For 13 crystals that contain nitrogen, we calculated the band gaps with revPBE in GPAW, and the results are collected below. Before these calculations, all structures had been relaxed using r2SCAN. The column for mean atomic mass is derived from the formula alone and is not a calculated result.

\begin{tabular}{lrr}
\hline
crystal & mean atomic mass (u) & band gap (eV) \\
\hline
Al2BN3 (P3m1) & 18 & 4.47 \\
Ta6NbSbN8O8 (P1) & 64 & 2.18 \\
TaNb2N3 (P-62m) & 68 & 0.00 \\
Sn3N4 (P6\_3/m) & 59 & 0.18 \\
B3P2N (Imm2) & 18 & 0.73 \\
Ta2WMoCN (Pm) & 111 & 0.00 \\
Ta2W2CN (P2/m) & 126 & 0.00 \\
AlIn2N3 (Imm2) & 50 & 0.67 \\
NaNO3 (R-3c) & 17 & 3.15 \\
TaNb4VN6 (P-62m) & 57 & 0.00 \\
Sr2N (R-3m) & 63 & 0.00 \\
Hf3CN2 (P6\_322) & 96 & 0.00 \\
In2BN3 (P3m1) & 47 & 0.25 \\
\hline
\end{tabular}

The mean atomic mass of Ta6NbSbN8O8 and of Sr2N is nearly identical, at 64 u and 63 u, yet the band gap is 2.18 eV for Ta6NbSbN8O8 and 0.00 eV for Sr2N. There is a general tendency here: where the mean atomic mass is higher, the band gap is usually smaller. One exception is Ta6NbSbN8O8 against TaNb4VN6: Ta6NbSbN8O8 has the higher mean atomic mass (64 u against 57 u), yet its band gap is larger, at 2.18 eV compared with 0.00 eV.

The band gaps here come from revPBE, which usually gives smaller values than experiment. Bear in mind that such calculations cannot tell us whether each of these crystals can be made, and some exist only on paper.